For 15 crystals that contain manganese the density of states near the Fermi level and net spin moment per atom were computed with r2SCAN, using the unnamed plane-wave code, and the results are listed below. Keep in mind that the average atomic mass is simply worked out from the formula and involves no calculation of the crystal.

```
crystal             mean atomic mass (u)  DOS within 0.2 eV of the Fermi level (states/eV per atom)  net moment per atom (μB)
MnAl2B6 (R-3m)                     19.31                                                        0.2                     0.382
MnBe3 (Cu3Au type)                 20.49                                                        0.3                     0.345
MnB (I4_1/amd)                     32.87                                                        0.3                     1.092
MnRhP4 (P2/m)                      46.96                                                        0.3                     0.080
SrMnPF (P4/nmm)                    48.13                                                        0.4                     0.978
MnAlCu2 (Heusler)                  52.25                                                        0.3                     0.960
MnCo5Ni2 (I4/mmm)                  58.37                                                        0.6                     1.761
MnGaNi2 (Heusler)                  60.51                                                        0.7                     1.187
Mn4Co3Pd (P4/mmm)                  62.87                                                        0.7                     2.159
Mn3Fe3Sn2 (P-6m2)                  71.22                                                        0.6                     2.378
MnGaNiRh (Pmmm)                    71.57                                                        0.3                     1.188
Mn2Ni3Pt3 (P4mm)                  108.90                                                        0.5                     1.344
MnGaPt2 (Heusler)                 128.71                                                        0.4                     1.106
Mn2Pt3Ir3B2 (P4mm)                129.34                                                        0.4                     1.024
Mn2HgIr4Ge (R-3m)                 144.00                                                        0.5                     1.049
```

The largest net spin moment per atom in the table belongs to Mn3Fe3Sn2 (2.378 μB), and the smallest to MnRhP4 (0.080 μB). On the whole, the net spin moment per atom rises along with the density of states near the Fermi level: where the density of states near the Fermi level is higher, the net spin moment per atom is usually larger too.

SrMnPF goes against this. Its density of states near the Fermi level is higher than that of MnGaNiRh (0.4 states/eV per atom against 0.3 states/eV per atom), yet its net spin moment per atom is smaller (0.978 μB against 1.188 μB). MnRhP4 and MnAl2B6 are another exception: MnRhP4 has the higher density of states near the Fermi level of the two (0.3 states/eV per atom against 0.2 states/eV per atom), yet its net spin moment per atom is smaller, at 0.080 μB compared with 0.382 μB for MnAl2B6.